Each row is one of 7 crystals that contain molybdenum. The columns give the formation energy and bulk modulus. These are calculated values (r2SCAN+rVV10, VASP 6.6.1).

| crystal | formation energy (eV/atom) | bulk modulus (GPa) |
|---|---|---|
| MoTe2 (P6_3/mmc) | −0.301 | 40 |
| MoSe2 (P6_3/mmc) | −0.751 | 50 |
| W3MoSe8 (P-6m2) | −0.643 | 51 |
| W3MoS8 (P-6m2) | −0.998 | 60 |
| WMoO4 (P-6m2) | −2.091 | 117 |
| W3MoO8 (P-6m2) | −2.087 | 119 |
| TiMoN2 (Imm2) | −1.302 | 342 |

- The formation energy is highest for MoTe2 (−0.301 eV/atom) and lowest for WMoO4 (−2.091 eV/atom).
- As a rule, a higher bulk modulus comes with a lower formation energy. There may be exceptions.
- The trend is not strict. For TiMoN2 the bulk modulus is 342 GPa, for WMoO4 it is 117 GPa. So TiMoN2 has the higher bulk modulus. But the formation energy of TiMoN2 (−1.302 eV/atom) is higher than that of WMoO4 (−2.091 eV/atom).
- Down one group, with all else fixed: W3MoO8 −2.087 eV/atom, W3MoS8 −0.998 eV/atom, W3MoSe8 −0.643 eV/atom. The formation energy increases at each step.